**Films that contain zinc compared by electron affinity, ionisation energy and minimum direct gap**

The table below lists the electron affinity, ionisation energy and minimum direct gap of 7 films that contain zinc, all calculated with PBEsol in CP2K 2026.2. Note for reference: the atomic positions and cells were relaxed with HSE06 before these calculations were run.

\begin{tabular}{lrrrrr}
\hline
crystal & crystal structure & film & electron affinity (eV) & ionisation energy (eV) & minimum direct gap (eV) \\
\hline
SrZnO2(010) & Pnma & 5.0 Å & 3.0 & 4.10 & 1.14 \\
Sr2ZnBiP(010) & P2\_1/m & 8.9 Å & 3.2 & 4.04 & 0.85 \\
TaZn2N3(100) & Cmc2\_1 & 9.7 Å & 3.4 & 5.71 & 2.57 \\
ZnCd4Te4Se(100) & I-4m2 & 9.0 Å & 3.9 & 5.24 & 1.35 \\
MgZn2P2(11-20) & P-3m1 & 7.8 Å & 4.0 & 4.79 & 0.76 \\
Zn2GeSnAs4(100) & I-4 & 11.5 Å & 4.3 & 4.86 & 0.64 \\
ZnAl4As4Se(11-20) & R3m & 6.0 Å & 4.8 & 5.21 & 0.39 \\
\hline
\end{tabular}

The electron affinity ranges from 3.0 eV for SrZnO2(010) up to 4.8 eV for ZnAl4As4Se(11-20). There is a tendency, rather than a strict rule, for a larger electron affinity to accompany a smaller minimum direct gap.

Compare TaZn2N3(100) with SrZnO2(010). The electron affinity is 3.4 eV for TaZn2N3(100) and 3.0 eV for SrZnO2(010), so TaZn2N3(100) has the larger electron affinity, but its minimum direct gap is larger: 2.57 eV against 1.14 eV. A further exception is ZnCd4Te4Se(100), which has a larger electron affinity than Sr2ZnBiP(010) (3.9 eV compared with 3.2 eV) but a larger minimum direct gap (1.35 eV compared with 0.85 eV).